Bulk modulus and Poisson's ratio of crystals that contain germanium

The table lists bulk modulus and Poisson's ratio for 13 crystals that contain germanium. All values were calculated with PET-OMat-S in UPET.

| crystal | structure | bulk modulus (GPa) | Poisson's ratio |
|---|---|---|---|
| Zr4Pt7Ge6 | Im-3m | 151.7 | 0.425 |
| CoW2Si3Ge3 | I4mm | 174.7 | 0.319 |
| Co2AuPdGe4 | Pm | 126.5 | 0.349 |
| HfTi7Si7Ge | Pm | 143.4 | 0.243 |
| YCoGe5 | P4/mmm | 81.6 | 0.356 |
| ScGeSbSe4 | Cmme | 52.2 | 0.263 |
| Mg8Si3Ge | Pm-3m | 61.7 | 0.208 |
| Si3Ge5SnPb | Cm | 55.4 | 0.241 |
| YV3Mn3Ge6 | P6mm | 135.8 | 0.210 |
| CuGeTe2 | P4/mmm | 54.7 | 0.327 |
| ZrVSiGe | Pmm2 | 118.2 | 0.319 |
| CuGeTeSe | P4/mmm | 64.6 | 0.315 |
| HfMn3Fe3Ge6 | P2 | 130.9 | 0.240 |

The highest bulk modulus belongs to CoW2Si3Ge3, at 174.7 GPa. The lowest belongs to ScGeSbSe4, at 52.2 GPa. In this set, the bulk modulus does not follow the Poisson's ratio in any clear way.